**Point defects in crystals that contain indium: change in volume per atom and maximum gap near the Fermi level**

The table we put together listed the change in volume per atom and maximum gap near the Fermi level of 8 point defects in crystals that contain indium, all calculated with PBE in CP2K.

| crystal | crystal structure | defect | change in volume (%) | max. gap near the Fermi level (eV) |
|---|---|---|---|---|
| Ga2InN3 | Cmc2_1 | 12.5% Si | -0.800 | 0.51 |
| GaInP2 | R3m | 25% Zn | -0.636 | 0.58 |
| AlInP2 | P3m1 | 25% Zn | -0.454 | 1.31 |
| Al2Ga2InP5 | Imm2 | 10% Si | -0.279 | 1.39 |
| Al2InP3 | Cmc2_1 | Cd-doped, cell of 36 atoms | -0.031 | 1.81 |
| AlIn2AsP2 | I-4m2 | S-doped, cell of 30 atoms | 0.242 | 0.65 |
| Ga3InP4 | R3m | 6.25% S | 1.105 | 0.48 |
| ScZnInO4 | R3m | Sn-doped, cell of 28 atoms | 1.118 | 1.35 |

Here change in volume per atom did not follow maximum gap near the Fermi level in either direction in any clear way.